We report the ionisation energy and minimum direct gap of 15 films with (110) faces, calculated at the PBEsol level with GPAW. Before the calculations, the structures were relaxed using r2SCAN.

```
crystal          crystal structure    film  ionisation energy (eV)  minimum direct gap (eV)
TiRuTe(110)           half-Heusler   8.6 Å                     4.1                      0.3
Pb2SeS(110)                 P4/mmm   6.0 Å                     4.5                      1.5
Na2Se(110)            antifluorite  14.5 Å                     4.6                      2.1
MgPb2Te2Se(110)               I4mm   6.3 Å                     4.7                      1.4
InSb(110)              zinc blende   4.7 Å                     4.7                      1.4
SrMgSe2(110)                P4/mmm   5.9 Å                     4.9                      1.4
CaC2(110)                   I4/mmm  13.5 Å                     5.0                      1.6
ZnTe(110)              zinc blende   8.7 Å                     5.2                      1.9
Ba2YNbO6(110)                Fm-3m  12.0 Å                     5.2                      2.6
LiSi2N3(110)                Cmc2_1  13.8 Å                     5.4                      3.8
NaI(110)                 rock salt  11.3 Å                     5.6                      3.1
Li3ICl2(110)                I4/mmm  11.0 Å                     6.3                      5.1
LiCl(110)                rock salt   3.6 Å                     6.7                      5.7
Rb2SiF6(110)                 Fm-3m  12.2 Å                     8.0                      6.7
SnSiO4(110)                 C222_1   5.1 Å                     8.1                      3.0
```

Among these crystals, Rb2SiF6(110) has the largest minimum direct gap (6.7 eV) and TiRuTe(110) the smallest (0.3 eV). Crystals with a larger minimum direct gap tend to have a higher ionisation energy as well. The trend does not hold for Na2Se(110) and SrMgSe2(110). Although Na2Se(110) has the larger minimum direct gap (2.1 eV versus 1.4 eV), its ionisation energy of 4.6 eV is lower than the 4.9 eV of SrMgSe2(110). Li3ICl2(110) and SnSiO4(110) do not follow the tendency either, since Li3ICl2(110) has the larger minimum direct gap (5.1 eV vs. 3.0 eV) while its ionisation energy is lower than that of SnSiO4(110) (6.3 eV vs. 8.1 eV). The 3 crystals that contain lithium have a mean minimum direct gap of 4.9 eV, compared with 2.2 eV for the rest.